**Computed surface energy, mean nearest-neighbour distance and work function of selected films with (10-10) faces**

This table gives the surface energy, mean nearest-neighbour distance and work function of 14 films with (10-10) faces, as obtained from PBEsol calculations carried out in VASP.

\begin{tabular}{lrrrrr}
\hline
crystal & crystal structure & film & surface energy (J/m²) & mean nearest-neighbour distance (Å) & work function (eV) \\
\hline
GaInN2(10-10) & R-3m & 5.4 Å & 1.45 & 1.951 & 4.47 \\
Ag(10-10) & hcp & 7.5 Å & 1.03 & 2.814 & 4.56 \\
MnCrTe2(10-10) & P-3m1 & 7.1 Å & 0.60 & 2.741 & 4.50 \\
In3Ni2(10-10) & P-3m1 & 11.3 Å & 1.46 & 2.574 & 4.47 \\
CoAg(10-10) & NiAs type & 6.9 Å & 1.04 & 2.474 & 4.84 \\
CaMg2(10-10) & P6\_3/mmc & 5.4 Å & 0.70 & 3.171 & 3.04 \\
In3Sb2As(10-10) & P-3m1 & 7.1 Å & 0.52 & 2.812 & 4.22 \\
CoSe(10-10) & NiAs type & 12.3 Å & 0.65 & 2.362 & 4.92 \\
Sr5Mg(10-10) & R32 & 6.0 Å & 0.38 & 3.555 & 2.56 \\
Mg5In(10-10) & P-62m & 4.8 Å & 0.81 & 3.103 & 3.66 \\
Mg(10-10) & hcp & 22.0 Å & 0.69 & 3.130 & 3.67 \\
RhPb(10-10) & P6/mmm & 6.5 Å & 1.27 & 2.718 & 4.12 \\
PtRh(10-10) & R-3m & 5.5 Å & 2.40 & 2.612 & 5.28 \\
NbN(10-10) & NiAs type & 5.0 Å & 2.28 & 2.115 & 4.33 \\
\hline
\end{tabular}

At the two ends of the range in mean nearest-neighbour distance are Sr5Mg(10-10), with 3.555 Å, and GaInN2(10-10), with 1.951 Å. In most cases, a larger mean nearest-neighbour distance goes together with a smaller work function. PtRh(10-10) is an exception to this trend: its mean nearest-neighbour distance is larger than that of GaInN2(10-10) (2.612 Å against 1.951 Å), yet its work function is larger (5.28 eV against 4.47 eV).